Below are the calculated electron affinity, ionisation energy and band gap of 8 films that contain boron. All values were obtained with r2SCAN in VASP. The geometries used here had been relaxed with PBE.

```
crystal,crystal structure,film,electron affinity (eV),ionisation energy (eV),band gap (eV)
BSb(110),–,"8 Å, Sb at the surface",4.5,5.0,0.43
AlB2P3(11-20),P3m1,8.5 Å,4.7,5.4,0.71
BP(10-10),wurtzite,11.1 Å,4.4,5.2,0.76
GaBPN(11-20),R3m,9.6 Å,4.1,5.3,1.18
CsNa2BO3(100),–,"9 Å, O at the surface",1.9,4.2,2.27
ScB2N3(110),C2/m,7.6 Å,2.6,5.1,2.53
LaBO3(010),P2_1/m,5.1 Å,2.7,6.8,4.12
RbBH4(001),F-43m,10.4 Å,0.5,6.9,6.36
```

Of the crystals listed, AlB2P3(11-20) has the largest electron affinity (4.7 eV) and RbBH4(001) the smallest electron affinity (0.5 eV). Where the electron affinity is larger, the band gap is usually smaller. The tendency does not hold for LaBO3(010) and CsNa2BO3(100). Although LaBO3(010) has the larger electron affinity, 2.7 eV compared with 1.9 eV, its band gap of 4.12 eV is larger than the 2.27 eV of CsNa2BO3(100). The 3 crystals that contain phosphorus have a mean electron affinity of 4.4 eV, the others one of 2.4 eV.